The table holds calculated band gaps. It covers 10 crystals that contain aluminium. The calculations used HSE06@PBE in GPAW 26.7.0. The atomic positions and cells were relaxed with PBE before this step. The mean atomic mass is taken directly from the formula.

| crystal | structure | band gap (eV) | mean atomic mass (u) |
|---|---|---|---|
| Ga3AlN4 | P3m1 | 3.4 | 36.52 |
| Al2CS | P3m1 | 2.6 | 24.51 |
| Al2GaInP4 | Pm | 2.1 | 45.30 |
| RbAlSiO4 | P6_3 | 6.2 | 29.22 |
| YAl7N8 | P3m1 | 3.8 | 24.36 |
| Al2CO | P-6m2 | 2.8 | 20.49 |
| AlGa3P4 | P-4m2 | 2.3 | 45.01 |
| Ca4TaNbAl2O12 | I4/mmm | 3.3 | 34.01 |
| AlGa2InP4 | Aem2 | 2.3 | 50.64 |
| GaAlP2 | Ima2 | 2.3 | 39.66 |

The largest band gap belongs to RbAlSiO4, at 6.2 eV. The smallest band gap belongs to Al2GaInP4, at 2.1 eV. In most cases a higher mean atomic mass goes with a smaller band gap. This is a tendency, not a law. An exception: Ga3AlN4 has a higher mean atomic mass than Al2CS (36.52 u against 24.51 u). Its band gap is larger all the same (3.4 eV against 2.6 eV).